### Gap between filled and empty levels and defect formation energy of point defects in crystals that contain carbon

In this section we compare 7 point defects in crystals that contain carbon. With rev-vdW-DF2 in VASP, we calculate their gap between filled and empty levels and defect formation energy, which the table lists.

```
crystal,crystal structure,defect,gap between filled and empty levels (eV),defect formation energy (eV)
C,R-3m,"O interstitial, cell of 33 atoms",0.3,2.2
BiC2O3,C2/m,"C vacancy, cell of 35 atoms",1.7,0.6
MnC2S2N2,P-1,"S vacancy, cell of 27 atoms",0.9,1.4
ZrC,R3m,"Zr vacancy (site 2 of 2), cell of 27 atoms",0.0,5.0
SiC,P-6m2,"Si-on-C antisite (site 1 of 2), cell of 36 atoms",1.1,2.5
H6C6Br3N,P2_1/m,"C vacancy (site 6 of 6), cell of 31 atoms",0.4,3.8
GeSiC2,R3m,"Si vacancy, cell of 27 atoms",0.1,3.8
```

Of all the crystals here, the C vacancy in BiC2O3 shows the largest gap between filled and empty levels, at 1.7 eV, while the Zr vacancy in ZrC shows the smallest gap between filled and empty levels, at 0.0 eV. The gap between filled and empty levels and the defect formation energy mostly move in opposite directions: a larger gap between filled and empty levels usually comes with a lower defect formation energy. The Si-on-C antisite in SiC does not follow this trend. Its gap between filled and empty levels is larger than that of the O interstitial in C (1.1 eV against 0.3 eV), but its defect formation energy is higher (2.5 eV against 2.2 eV).